Using PBE in Quantum ESPRESSO 7.5, we obtained the effective electron mass, formation energy and minimum direct gap of 12 crystals that contain tantalum. The table shows them. The column for mean atomic mass is derived from the formula rather than calculated.

| crystal | electron mass (mₑ) | formation energy (eV/atom) | minimum direct gap (eV) | mean atomic mass (u) |
|---|---|---|---|---|
| TaAgN2 (R-3m) | 0.35 | -0.464 | 1.24 | 79.2 |
| TaNbAg2O6 (P4/m) | 0.42 | -1.909 | 1.36 | 58.6 |
| TaNbAl2O8 (C2/m) | 0.89 | -2.803 | 1.63 | 38.0 |
| LiTaN2 (R-3m) | 0.68 | -0.888 | 1.92 | 54.0 |
| TaPb2BiO6 (R-3) | 0.65 | -1.736 | 2.03 | 90.0 |
| Sr2TaInO6 (P4/mmm) | 0.47 | -2.565 | 2.42 | 56.7 |
| Li2TaNbO6 (P4/m) | 0.47 | -2.540 | 2.42 | 38.4 |
| Ca2TaInO6 (P4/mmm) | 0.46 | -2.487 | 2.83 | 47.2 |
| NaLiTa2O6 (Cmmm) | 0.44 | -2.628 | 2.84 | 48.8 |
| Y2TaNbO8 (C2) | 3.17 | -3.210 | 3.96 | 48.3 |
| LuYTa2O8 (P2) | 2.64 | -3.272 | 4.54 | 62.8 |
| KTaO3 (R-3) | 2.91 | -2.649 | 4.63 | 53.6 |

Effective electron mass and formation energy mostly run in opposite directions. A larger effective electron mass usually comes with a lower formation energy. An exception is LiTaN2. Its effective electron mass of 0.68 mₑ is larger than the 0.44 mₑ of NaLiTa2O6. Its formation energy of -0.888 eV/atom is higher than the -2.628 eV/atom of NaLiTa2O6. For effective electron mass, Y2TaNbO8 stands at the top with 3.17 mₑ. TaAgN2 stands at the bottom with 0.35 mₑ.